# Volume per atom, band gap and effective electron mass across crystals that contain barium

This brief covers 10 crystals that contain barium. For each, it gives volume per atom, band gap and effective electron mass. The values come from PBEsol calculations run in CP2K 2026.2.

\begin{tabular}{lrrr}
\hline
crystal & volume per atom (Å³) & band gap (eV) & electron mass (mₑ) \\
\hline
BaSe2 (I4/mmm) & 33.143 & 0.814 & 0.632 \\
Ba3SeO2 (P-3m1) & 25.168 & 1.271 & 0.440 \\
BaS2 (I4/mmm) & 28.541 & 1.343 & 0.478 \\
BaTiSnPbO6 (Pm) & 13.607 & 2.041 & 0.472 \\
BaTiO3 (Amm2) & 12.838 & 2.094 & 0.670 \\
Ba2Nb2O7 (Cmc2\_1) & 14.888 & 2.634 & 1.063 \\
BaZr2PbO6 (I-42m) & 14.614 & 3.236 & 0.423 \\
BaZr2PbO6 (Pmm2) & 14.811 & 3.277 & 0.631 \\
BaSrHf2O6 (Imm2) & 13.953 & 3.793 & 0.504 \\
BaLi2MgP2O8 (P-3m1) & 12.169 & 4.800 & 0.517 \\
\hline
\end{tabular}

The largest volume per atom belongs to BaSe2, at 33.143 Å³. The smallest belongs to BaLi2MgP2O8, at 12.169 Å³. The band gap and the volume per atom tend to move in opposite directions. Crystals with a larger band gap mostly have a smaller volume per atom. Not every pair fits. For BaZr2PbO6 (Pmm2), the band gap is 3.277 eV, larger than the 2.041 eV of BaTiSnPbO6. Its volume per atom of 14.811 Å³ is larger than the 13.607 Å³ of BaTiSnPbO6.